Properties of crystals of space group P4/nmm that contain silicon: maximum atomic spin moment and volume per atom

Listed here are 6 crystals of space group P4/nmm that contain silicon with their maximum atomic spin moment and volume per atom. The values were calculated with PBEsol, using the unnamed code. The mean atomic mass is not a calculated result but follows directly from the formula.

```
crystal     max. spin moment of an atom (μB)  volume per atom (Å³)  mean atomic mass (u)
DyPt2Si2                                 4.7                16.959                 121.8
LaCoSi                                   0.4                19.087                  75.3
LaMnSi                                   1.7                19.677                  74.0
YMnSi                                    1.9                17.731                  57.3
ZnFe2Co4Si                               2.7                10.857                  55.1
TiMnCo4Si2                               3.0                11.119                  49.3
```

- The maximum atomic spin moment ranges from 0.4 μB for LaCoSi to 4.7 μB for DyPt2Si2.
- Crystals with a larger maximum atomic spin moment tend to have a smaller volume per atom, although the relation is not strict.
- One exception is DyPt2Si2: its maximum atomic spin moment of 4.7 μB is larger than the 2.7 μB of ZnFe2Co4Si, but its volume per atom, 16.959 Å³, is larger than that of ZnFe2Co4Si, 10.857 Å³.